Crystals that contain silver and their calculated Fermi velocity, mean nearest-neighbour distance and density of states near the Fermi level

For this numerical experiment the Fermi velocity, mean nearest-neighbour distance and density of states near the Fermi level of 8 crystals that contain silver were calculated with LDA, using VASP, and the results are collected in the following table. The column giving the mean atomic mass is determined by the formula of each crystal rather than by the calculations.

```json
[
  {"crystal": "V3Ag", "structure": "Cu3Au type", "mean Fermi velocity (×10⁵ m/s)": 2.542, "mean nearest-neighbour distance (Å)": 2.678, "mean atomic mass (u)": 65.17, "DOS within 0.2 eV of the Fermi level (states/eV per atom)": 1.6},
  {"crystal": "AgRu", "structure": "NiAs type", "mean Fermi velocity (×10⁵ m/s)": 3.216, "mean nearest-neighbour distance (Å)": 2.685, "mean atomic mass (u)": 104.47, "DOS within 0.2 eV of the Fermi level (states/eV per atom)": 1.4},
  {"crystal": "CoAg", "structure": "NiAs type", "mean Fermi velocity (×10⁵ m/s)": 2.745, "mean nearest-neighbour distance (Å)": 2.644, "mean atomic mass (u)": 83.40, "DOS within 0.2 eV of the Fermi level (states/eV per atom)": 1.3},
  {"crystal": "NiAg", "structure": "R-3m", "mean Fermi velocity (×10⁵ m/s)": 3.142, "mean nearest-neighbour distance (Å)": 2.628, "mean atomic mass (u)": 83.28, "DOS within 0.2 eV of the Fermi level (states/eV per atom)": 1.0},
  {"crystal": "TiAgIrMo", "structure": "Pmm2", "mean Fermi velocity (×10⁵ m/s)": 2.860, "mean nearest-neighbour distance (Å)": 2.717, "mean atomic mass (u)": 110.98, "DOS within 0.2 eV of the Fermi level (states/eV per atom)": 0.9},
  {"crystal": "TaAlNiAg", "structure": "F-43m", "mean Fermi velocity (×10⁵ m/s)": 4.491, "mean nearest-neighbour distance (Å)": 2.659, "mean atomic mass (u)": 93.62, "DOS within 0.2 eV of the Fermi level (states/eV per atom)": 0.5},
  {"crystal": "In2AgAu", "structure": "Cmmm", "mean Fermi velocity (×10⁵ m/s)": 10.429, "mean nearest-neighbour distance (Å)": 2.770, "mean atomic mass (u)": 133.62, "DOS within 0.2 eV of the Fermi level (states/eV per atom)": 0.3},
  {"crystal": "CdAg", "structure": "P4/mmm", "mean Fermi velocity (×10⁵ m/s)": 14.660, "mean nearest-neighbour distance (Å)": 2.859, "mean atomic mass (u)": 110.14, "DOS within 0.2 eV of the Fermi level (states/eV per atom)": 0.2}
]
```

On the whole, the mean atomic mass is higher where the mean nearest-neighbour distance is larger, even if not every pair of crystals follows this pattern. Not all crystals follow the trend, as V3Ag and CoAg show. The mean nearest-neighbour distance is larger for V3Ag (2.678 Å versus 2.644 Å), but the mean atomic mass of V3Ag, 65.17 u, is lower than that of CoAg, 83.40 u. The mean nearest-neighbour distance spans a range from 2.628 Å for NiAg up to 2.859 Å for CdAg. Although the mean nearest-neighbour distance is almost identical for V3Ag (2.678 Å) and AgRu (2.685 Å), their mean atomic mass differs markedly, at 65.17 u against 104.47 u.